We calculated the volume per atom and density of 17 crystals of space group R3m with PBE+D3(BJ), using VASP 6.6.1, and collect the values below. No calculation was needed for the mean atomic mass, which follows from the formula.

```
crystal      mean atomic mass (u)  volume per atom (Å³)  density (g/cm³)
AgAuBr2O8                   49.39                  26.1             3.15
LiInPBr                     58.16                  22.7             4.25
AlCuBrN                     46.11                  16.5             4.63
VSiBC                       25.46                   9.0             4.67
Cd2AsCl                     83.80                  29.2             4.76
LiLuH2F2                    36.99                  11.5             5.32
BSbAsN                      55.37                  16.5             5.56
Sc2Sb2Te5Se                105.04                  28.8             6.05
GaSbTeSe2                   95.41                  25.1             6.31
SnSb2Te2Se2                110.77                  28.9             6.37
ZnSnO3                      46.42                  12.1             6.38
GaAgSeO                     68.14                  17.0             6.67
Mo4Se7S                     80.72                  19.4             6.91
Mo2TeSe2S                   84.92                  20.1             7.02
Hg5Te3Se2                  154.37                  32.8             7.80
WPBr                        98.24                  18.4             8.88
ReWSe2S2                    98.69                  18.5             8.88
```

Crystals with a larger volume per atom mostly have a higher mean atomic mass as well. An exception appears between AgAuBr2O8 (volume per atom 26.1 Å³, mean atomic mass 49.39 u) and WPBr (volume per atom 18.4 Å³, mean atomic mass 98.24 u). The volume per atom is larger for AgAuBr2O8, but its mean atomic mass is lower. Of all entries, Hg5Te3Se2 has the largest volume per atom, 32.8 Å³, and VSiBC the smallest, 9.0 Å³.